## Table of ionisation energy, mean nearest-neighbour distance and electron affinity for films with (0001) faces

This table collects the calculated ionisation energy, mean nearest-neighbour distance and electron affinity of 9 films with (0001) faces. All values come from LDA calculations carried out in SIESTA 5.4.2.

| crystal | crystal structure | film | ionisation energy (eV) | mean nearest-neighbour distance (Å) | electron affinity (eV) |
|---|---|---|---|---|---|
| Si3N4(0001) | P6_3/m | 5.9 Å | 6.32 | 1.6593 | 4.1 |
| GeO2(0001) | – | 10 Å, O at the surface | 8.46 | 1.7548 | 5.0 |
| Ge5S4O6(0001) | – | 10 Å, S at the surface | 5.52 | 1.8850 | 4.2 |
| Ge5Se4O6(0001) | – | 10 Å, Se at the surface | 5.59 | 1.9526 | 5.5 |
| MgO(0001) | – | 11 Å, Mg at the surface | 5.69 | 2.0339 | 2.3 |
| Mg3Zn2O5(0001) | – | 11 Å, Zn at the surface | 6.21 | 2.0339 | 4.0 |
| Na3P(0001) | P6_3/mmc | 17.5 Å | 2.44 | 2.8291 | 1.8 |
| Sb(0001) | R-3m | 3.7 Å | 5.16 | 2.9334 | 4.3 |
| Na3Bi(0001) | P6_3/mmc | 9.6 Å | 2.64 | 3.0791 | 2.4 |

At 3.0791 Å, the mean nearest-neighbour distance of Na3Bi(0001) is the largest in the table. The mean nearest-neighbour distance of Si3N4(0001), at 1.6593 Å, is the smallest. Crystals with a higher ionisation energy tend to have a smaller mean nearest-neighbour distance. Mg3Zn2O5(0001) is an exception: its ionisation energy is higher than that of Ge5S4O6(0001) (6.21 eV against 5.52 eV), yet its mean nearest-neighbour distance is larger (2.0339 Å against 1.8850 Å).